Calculated ionisation energy, minimum direct gap and surface energy of films with (100) faces that contain oxygen

For this entry we calculated the ionisation energy, minimum direct gap and surface energy of 9 films with (100) faces that contain oxygen, using r2SCAN as implemented in the unnamed code.

```
crystal,crystal structure,film,ionisation energy (eV),minimum direct gap (eV),surface energy (J/m²)
CdSn2O3(100),C2/m,13.7 Å,4.21,1.466,0.64
Bi2SO2(100),Pnnm,5.7 Å,5.41,1.780,0.58
Ca2SnO4(100),Pbam,14.3 Å,5.79,2.264,1.76
TeO2(100),P2_12_12_1,8.6 Å,6.90,3.056,0.55
LaTaO4(100),I-4m2,10.0 Å,5.68,3.379,0.65
SrTiO3(100),I4/mcm,5.6 Å,5.67,3.543,1.07
NbGaO4(100),I-4m2,3.8 Å,8.17,4.580,0.64
Al2O3(100),C2/m,5.8 Å,7.31,5.212,0.75
LaClO(100),P4/nmm,4.1 Å,7.21,5.236,0.54
```

Where the ionisation energy is higher, the minimum direct gap is usually larger too. An exception to watch for is Ca2SnO4(100). Its ionisation energy of 5.79 eV is above the 5.67 eV of SrTiO3(100), and still its minimum direct gap (2.264 eV) is smaller than that of SrTiO3(100) (3.543 eV). Another case is NbGaO4(100) against LaClO(100). With 8.17 eV, NbGaO4(100) has a higher ionisation energy than LaClO(100) with 7.21 eV, and still the minimum direct gap of NbGaO4(100), 4.580 eV, is smaller than that of LaClO(100), 5.236 eV. Of all the entries, NbGaO4(100) has the highest ionisation energy, at 8.17 eV, and CdSn2O3(100) has the lowest, at 4.21 eV.